Calculated maximum atomic spin moment and maximum gap near the Fermi level of point defects in crystals that contain magnesium

The maximum atomic spin moment and maximum gap near the Fermi level were calculated for 18 point defects in crystals that contain magnesium. The method is LDA. The program is SIESTA 5.4.2.

```
crystal      crystal structure                                                               defect  max. spin moment of an atom (μB)  max. gap near the Fermi level (eV)
Mg5ZnO6                   P2/m                                                              8.33% N                              0.49                                3.07
Mg4I3Br5                     –                                                       16.7% S, sheet                              0.60                                3.74
MgSiO3                     R-3                                           Au-doped, cell of 70 atoms                              0.49                                3.64
MgZnSi2O6                   R3                                           Sb-doped, cell of 40 atoms                              0.25                                2.65
Mg3SeS2                   P3m1                                           As-doped, cell of 24 atoms                              0.59                                1.99
Mg2ZnCdO4                 P3m1                                         Zn vacancy, cell of 31 atoms                              0.43                                1.11
MgTe                    P6_422                                         Mg vacancy, cell of 23 atoms                              0.00                                1.65
MgZnSe2                   P3m1                                                             5.56% Sb                              0.49                                0.79
Mg3Zn4O7                    Cm                                                              7.14% N                              0.57                                1.34
Mg3MnTe4                 P-4m2                                     H interstitial, cell of 33 atoms                              4.11                                1.09
Mg7ZnO8                   Cmmm                                                             7.14% Au                              0.47                                1.36
KMgF3         cubic perovskite                                         Mg vacancy, cell of 39 atoms                              0.24                                7.29
MgZnF4                    Cmmm  Zn vacancy, −2% biaxial strain in the (001) plane, cell of 23 atoms                              0.31                                5.73
MgZn2CdS4                 Amm2                                           Bi-doped, cell of 32 atoms                              0.45                                1.44
Mg4TeSe3                 P-43m                                           As-doped, cell of 32 atoms                              0.47                                1.59
MgZnO2                      Cm                           Mg vacancy (site 1 of 3), cell of 23 atoms                              0.61                                1.92
MgGaInO4                   R3m                                         Ga vacancy, cell of 27 atoms                              0.59                                2.06
Mg3ZnCd2Se6                 Cm                                                              5.56% P                              0.40                                1.38
```

The largest value of the maximum atomic spin moment is 4.11 μB, for the H interstitial in Mg3MnTe4. The smallest is 0.00 μB, for the Mg vacancy in MgTe. The maximum atomic spin moment and the maximum gap near the Fermi level show no clear relation in this table. Among the crystals, 3 contain tellurium. On average, their maximum atomic spin moment is 1.53 μB. The remaining crystals average 0.47 μB.